# Transverse speed of sound and lattice parameter b of crystals of space group Cmmm

This table holds calculated transverse speed of sound and lattice parameter b of 8 crystals of space group Cmmm. Method: PBE, program: Quantum ESPRESSO.

| crystal | transverse speed of sound (km/s) | b (Å) |
|---|---|---|
| TiSiO4 | 5.90 | 6.3621 |
| YAl3N4 | 5.46 | 8.5802 |
| Sc2AlInN4 | 4.97 | 8.9821 |
| TaNbAl6 | 4.30 | 8.5983 |
| TiSnO4 | 4.22 | 6.7169 |
| HfGeO4 | 3.76 | 6.7133 |
| Al3Cu | 3.14 | 7.8422 |
| BiVO4 | 2.95 | 7.1315 |

Sorting by the lattice parameter b leaves the transverse speed of sound without a clear pattern. The transverse speed of sound is highest for TiSiO4, at 5.90 km/s, and lowest for BiVO4, at 2.95 km/s.